## Computed gap between filled and empty levels and substitution energy for point defects in crystals that contain oxygen

Here are the calculated gap between filled and empty levels and substitution energy of 9 point defects in crystals that contain oxygen. Method: r2SCAN+rVV10, run in the unnamed plane-wave code.

\begin{tabular}{lrrrr}
\hline
crystal & crystal structure & defect & gap between filled and empty levels (eV) & substitution energy (eV) \\
\hline
In2Si2O7 & C2/m & Bi-doped, cell of 33 atoms & 3.6 & 1.426 \\
Ba2SnO4 & I4/mmm & Pb-doped, cell of 35 atoms & 2.9 & 2.880 \\
Li3AsO4 & Pmn2\_1 & Cl-doped, cell of 32 atoms & 1.0 & 3.494 \\
Mg3Zn2O5 & I4/mmm & Cd-doped, cell of 50 atoms & 2.7 & 4.133 \\
SiO2 & P4\_2/mnm & F-doped, cell of 24 atoms & 0.0 & 5.236 \\
MgAl2O4 & Cmcm & Ni-doped, cell of 70 atoms & 1.0 & 5.711 \\
Mg2GeO4 & spinel & Ag-doped, cell of 56 atoms & 0.0 & 7.212 \\
LaNbO4 & I4\_1/a & Ru-doped, cell of 48 atoms & 0.4 & 8.081 \\
SrTiO3 & I4/mcm & Zn-doped, cell of 40 atoms & 0.0 & 9.285 \\
\hline
\end{tabular}

Crystals with a larger gap between filled and empty levels mostly have a lower substitution energy. Ru-doped LaNbO4 and F-doped SiO2 break the trend. With 0.4 eV, the gap between filled and empty levels of Ru-doped LaNbO4 is larger than the 0.0 eV of F-doped SiO2. The substitution energy of Ru-doped LaNbO4 is higher, though: 8.081 eV against 5.236 eV. Zn-doped SrTiO3 has the highest substitution energy, at 9.285 eV. Bi-doped In2Si2O7 has the lowest substitution energy, at 1.426 eV.